Band gaps of crystals that contain oxygen

Calculations with PBEsol in GPAW yielded the band gaps of 12 crystals that contain oxygen, which are listed below. Prior to these calculations, the geometries were relaxed with r2SCAN. Unlike the other columns, the mean atomic mass is determined by the formula alone and is not a result of the calculations.

```json
[
  {"crystal": "Ba2PbBiO6", "structure": "C2/m", "band gap (eV)": 0.000, "mean atomic mass (u)": 78.68},
  {"crystal": "Zr2SnPb3O9", "structure": "Cm", "band gap (eV)": 2.914, "mean atomic mass (u)": 71.12},
  {"crystal": "TaBi2SbO8", "structure": "Immm", "band gap (eV)": 0.199, "mean atomic mass (u)": 70.72},
  {"crystal": "Hf3SnO8", "structure": "C222", "band gap (eV)": 3.981, "mean atomic mass (u)": 65.18},
  {"crystal": "ZrHfSn2O8", "structure": "Pmm2", "band gap (eV)": 2.880, "mean atomic mass (u)": 52.93},
  {"crystal": "NbWO5", "structure": "I4mm", "band gap (eV)": 0.000, "mean atomic mass (u)": 50.96},
  {"crystal": "ZrHfNb2O8", "structure": "C222", "band gap (eV)": 0.000, "mean atomic mass (u)": 48.63},
  {"crystal": "WMoO6", "structure": "P4/mmm", "band gap (eV)": 0.000, "mean atomic mass (u)": 46.97},
  {"crystal": "ZrO2", "structure": "P4_2/nmc", "band gap (eV)": 3.835, "mean atomic mass (u)": 41.07},
  {"crystal": "V2WO8", "structure": "Cmm2", "band gap (eV)": 0.714, "mean atomic mass (u)": 37.61},
  {"crystal": "SnSiO4", "structure": "Ima2", "band gap (eV)": 2.533, "mean atomic mass (u)": 35.13},
  {"crystal": "GeO2", "structure": "fluorite", "band gap (eV)": 0.000, "mean atomic mass (u)": 34.88}
]
```

Within this set, the band gap does not vary in any consistent way with the mean atomic mass. A similar mean atomic mass does not imply a similar band gap, as Zr2SnPb3O9 (71.12 u, 2.914 eV) and TaBi2SbO8 (70.72 u, 0.199 eV) show.